### Calculated bulk modulus and formation energy for crystals that contain selenium

We calculated bulk modulus and formation energy for 6 crystals that contain selenium. All values come from PBE calculations carried out in VASP 6.6.1.

| crystal | bulk modulus (GPa) | formation energy (eV/atom) |
|---|---|---|
| CsSe2O6 (Fd-3m) | 109.49 | -0.69 |
| GaCuSeS (Cc) | 66.89 | -0.52 |
| GaInSe2 (P4/mmm) | 53.32 | -0.39 |
| GePbSe2 (P4/mmm) | 51.90 | -0.32 |
| Be2Cd2Te3Se (R3m) | 45.50 | -0.40 |
| Mg4TeSeS2 (P3m1) | 45.45 | -1.21 |

Sorting the crystals by bulk modulus does not bring any clear order into their formation energies. The formation energy ranges from -1.21 eV/atom for Mg4TeSeS2 to -0.32 eV/atom for GePbSe2. Although the bulk modulus of Be2Cd2Te3Se (45.50 GPa) is close to that of Mg4TeSeS2 (45.45 GPa), the two differ noticeably in formation energy, with -0.40 eV/atom against -1.21 eV/atom.